Density, formation energy and mean nearest-neighbour distance, crystals that contain palladium

Below are density, formation energy and mean nearest-neighbour distance of 16 crystals that contain palladium. All values were calculated with PBEsol in GPAW.

| crystal | structure | density (g/cm³) | formation energy (eV/atom) | mean nearest-neighbour distance (Å) |
|---|---|---|---|---|
| BaPd2P2 | I4/mmm | 7.413 | -0.7973 | 2.60 |
| SrPd3Pt2 | Cmmm | 12.157 | -0.4302 | 2.74 |
| CuAgPdSn | Pm | 10.362 | -0.2015 | 2.73 |
| Ni2Pd | Immm | 10.380 | 0.0470 | 2.52 |
| SrPdGe3 | I4mm | 6.747 | -0.6121 | 2.65 |
| LaAl2Pd2 | P4/nmm | 6.978 | -0.8445 | 2.67 |
| MgPdO2 | R-3m | 6.494 | -1.2002 | 2.14 |
| Y2InPdGe4 | P4/mmm | 7.437 | -0.5782 | 2.93 |
| Al3InPd2 | Fmm2 | 6.685 | -0.4890 | 2.63 |
| Fe3Co2Pd | P4/mmm | 9.167 | -0.0093 | 2.46 |
| Zn4Ag3Pd | R-3m | 9.582 | -0.1498 | 2.71 |
| Zr3CuPd3Si2 | P-62m | 8.193 | -0.8680 | 2.56 |
| Ni3PdSi2Ge2 | Pm | 7.609 | -0.4809 | 2.33 |
| CuPd5As2P2 | Fmm2 | 7.663 | -0.1913 | 2.37 |
| Zn4AgPd3 | R-3m | 9.936 | -0.3357 | 2.63 |
| NiPd | P4/nmm | 10.873 | 0.0227 | 2.50 |

A higher density generally goes with a higher formation energy here, though not in every case. Compare SrPd3Pt2 and Fe3Co2Pd. SrPd3Pt2 has a higher density (12.157 g/cm³ vs 9.167 g/cm³), but its formation energy is lower: -0.4302 eV/atom vs -0.0093 eV/atom. The 3 crystals that contain silver have a mean density of 9.960 g/cm³, the rest 8.292 g/cm³. Density is highest for SrPd3Pt2 (12.157 g/cm³) and lowest for MgPdO2 (6.494 g/cm³).